In this section we turn to 6 crystals of two elements, whose band gap and effective electron mass were calculated with LDA+SOC using GPAW and are set out in the table below. The crystal structures used here had been relaxed beforehand with PBEsol.

```
crystal        band gap (eV)  electron mass (mₑ)
Ag2Se (Pn-3m)            1.3                0.26
Na2Se (Pn-3m)            1.2                0.28
In2Te5 (I4/m)            0.6                0.30
Li2Se (Pn-3m)            2.4                0.35
Au2Se (Pn-3m)            1.4                0.36
NaN3 (R-3m)              3.9                1.43
```

A tendency can be seen between the two properties, in that a larger effective electron mass usually comes with a larger band gap. The tendency does not hold everywhere. Compared with Ag2Se, In2Te5 has the larger effective electron mass (0.30 mₑ against 0.26 mₑ) but a band gap that is smaller, 0.6 eV against 1.3 eV. Among these crystals the band gap is largest for NaN3, at 3.9 eV, and smallest for In2Te5, at 0.6 eV.